# Results for crystals that contain platinum, density and volume per atom

This table covers 11 crystals that contain platinum. For each, the density and volume per atom were computed with r2SCAN+rVV10. VASP 6.6.1 was used. It cannot be concluded from calculations of this kind that every crystal listed can be made. Some of them exist only on paper.

\begin{tabular}{lrr}
\hline
crystal & density (g/cm³) & volume per atom (Å³) \\
\hline
HfPt2SnTe8 (P2/m) & 8.14 & 29.0 \\
PtTeS (P3m1) & 9.36 & 21.0 \\
Pt2Se3S (Pm) & 8.80 & 20.7 \\
PtSeS (P3m1) & 8.46 & 20.0 \\
LaGa2Pt3 (P6/mmm) & 13.17 & 18.2 \\
Nb6AuPt (Pm-3) & 11.17 & 17.6 \\
CdPt3 (Cu3Au type) & 18.11 & 16.0 \\
Ti3Pt3Si2Ge (P-62m) & 10.48 & 15.1 \\
Pt3Ir5WMo7 (Pm) & 16.79 & 14.8 \\
NiPt3 (Cu3Au type) & 18.81 & 14.2 \\
PtRu2 (CdI2 type) & 15.59 & 14.1 \\
\hline
\end{tabular}

On the whole, the volume per atom is smaller in crystals whose density is higher. The trend is not without exceptions. Against this tendency, the volume per atom of PtTeS (21.0 Å³) is larger than that of PtSeS (20.0 Å³), although PtTeS has a higher density (9.36 g/cm³ against 8.46 g/cm³). For PtTeS, more volume is taken up per atom than for PtSeS. Its atoms are heavier on average, with 118.2 u against 102.0 u. Because density is mean atomic mass divided by volume per atom, this higher mass makes PtTeS the denser of the two. A further exception is given by LaGa2Pt3 and Ti3Pt3Si2Ge. The density of LaGa2Pt3 is higher, 13.17 g/cm³ compared with 10.48 g/cm³. Its volume per atom, however, is larger: 18.2 Å³ for LaGa2Pt3, 15.1 Å³ for Ti3Pt3Si2Ge. A larger volume per atom is found for LaGa2Pt3 than for Ti3Pt3Si2Ge. Even so, LaGa2Pt3 is denser. Density is the mean atomic mass divided by the volume per atom, and the mean atomic mass of LaGa2Pt3 is 143.9 u, against 95.3 u for Ti3Pt3Si2Ge. The heavier atoms are the reason. Of all entries, the volume per atom of HfPt2SnTe8 is largest (29.0 Å³). That of PtRu2 is smallest (14.1 Å³).